Table of substitution energy, change in volume per atom and distance to the site's neighbours, point defects in crystals that contain sulfur

This table holds calculated substitution energy, change in volume per atom and distance to the site's neighbours for 15 point defects in crystals that contain sulfur. The method was PET-OMat-S+D3(BJ), and the program was UPET 0.3.1.

```
crystal    crystal structure                                                                defect  substitution energy (eV)  change in volume (%)  mean distance to neighbours (Å)
MoS2                P6_3/mmc  Nb-doped, +1.5% biaxial strain in the (0001) plane, cell of 24 atoms                     -0.54                -0.448                             2.45
Cu2ZnSnS4                I-4                                            Nb-doped, cell of 32 atoms                     -0.49                -0.814                             2.34
HgS                   P3_221                                            Cl-doped, cell of 24 atoms                     -0.39                 0.556                             2.64
WMoSe2S2                P3m1  Cl-doped, −1.5% biaxial strain in the (0001) plane, cell of 24 atoms                      0.49                 0.384                             2.46
Sn3Se4S2                P3m1                                            Sb-doped, cell of 36 atoms                      0.68                -0.026                             2.75
HfSnSe3S                P3m1                                            Te-doped, cell of 24 atoms                      0.77                 3.463                             2.88
Mo4TeSeS6                 Pm                                            Br-doped, cell of 24 atoms                      0.88                 1.246                             2.61
Ga3InS4                 P3m1                                            Te-doped, cell of 32 atoms                      1.00                 2.946                             2.62
ZrSnSeS3                P3m1                                            Sb-doped, cell of 24 atoms                      1.02                 0.260                             2.64
Mo4SeS7                 P3m1                                            Re-doped, cell of 48 atoms                      1.12                -0.186                             2.45
Ga8Se7S                   Cm                                            Ge-doped, cell of 32 atoms                      1.25                -0.045                             2.44
In4Se3S                 P3m1                                            Bi-doped, cell of 32 atoms                      1.97                 1.673                             2.88
Al2SeS                 P-6m2                                            Fe-doped, cell of 32 atoms                      1.98                -0.705                             2.32
Zn2SeS                P6_3mc                                             P-doped, cell of 32 atoms                      2.00                 0.485                             2.28
MgCd2S3                 P3m1                                             P-doped, cell of 24 atoms                      3.08                 0.914                             2.47
```

A larger change in volume per atom usually goes with a larger distance to the site's neighbours in this table. The trend fails for P-doped MgCd2S3 against Sb-doped Sn3Se4S2. Change in volume per atom: 0.914 % and -0.026 %. Distance to the site's neighbours: 2.47 Å and 2.75 Å. The distance to the site's neighbours of P-doped MgCd2S3 is smaller despite the larger change in volume per atom. Top of the range in change in volume per atom: Te-doped HfSnSe3S, 3.463 %. Bottom: Nb-doped Cu2ZnSnS4, -0.814 %.